## Band gaps of crystals of space group Cm

This table reports the band gaps of 14 crystals of space group Cm, calculated with LDA using Quantum ESPRESSO. Structural relaxation had been carried out separately with r2SCAN, prior to the calculations reported here. Unlike the other columns, the mean atomic mass comes from the formula alone, not from the calculations.

```
crystal     band gap (eV)  mean atomic mass (u)
Al6AsP5             1.362                  32.6
ScAl3O6             4.183                  22.2
Al3InN4             2.248                  31.5
Ga6AsP5             1.286                  54.0
ScInN2              0.838                  46.9
HfTi2VO8            0.162                  37.8
AlGa5As2P4          1.139                  54.1
CaMg3Se4            2.307                  53.6
ScGaIn2O6           1.894                  44.0
In6AsP5             0.149                  76.6
TaMo2Si5Ge          0.000                  65.1
Hf3W3C5             0.000                 104.3
Hf5SN5O             0.000                  84.2
B6AsP5              1.088                  24.6
```

In most cases, a larger band gap goes together with a lower mean atomic mass. Compared with B6AsP5, CaMg3Se4 has a larger band gap (2.307 eV vs. 1.088 eV) and still a higher mean atomic mass (53.6 u vs. 24.6 u), contrary to the trend. Along the series B6AsP5 1.088 eV, Al6AsP5 1.362 eV, Ga6AsP5 1.286 eV, In6AsP5 0.149 eV, where one element moves down its group, the band gap does not change in one direction throughout.